**Calculation results for crystals of space group Pm-3m, formation energy and transverse speed of sound**

UPET was used with PET-OMat-S to calculate the formation energy and transverse speed of sound of 12 crystals of space group Pm-3m. The table gives the results.

```
crystal	formation energy (eV/atom)	transverse speed of sound (km/s)
Co3NiH4	0.0188	3.1
GaFe3C	-0.0876	3.8
Al4As3P	-0.2164	3.2
Cr3GaN	-0.2689	3.4
ZnSn3S4	-0.3594	2.3
CaB6	-0.4013	5.7
ZnIn3Se3S	-0.4175	1.9
TiTa3P4	-0.5966	2.8
Sc3SnB	-0.6101	4.0
TaNb3B4	-0.6193	3.9
Zr3TaC4	-0.8633	4.5
K8SeS3	-1.0771	2.1
```

The formation energy and the transverse speed of sound are not clearly related here. CaB6 has the highest transverse speed of sound in the table, at 5.7 km/s. ZnIn3Se3S has the lowest, at 1.9 km/s. 3 crystals in the table contain sulfur. Their mean transverse speed of sound is 2.1 km/s. The others average 3.8 km/s.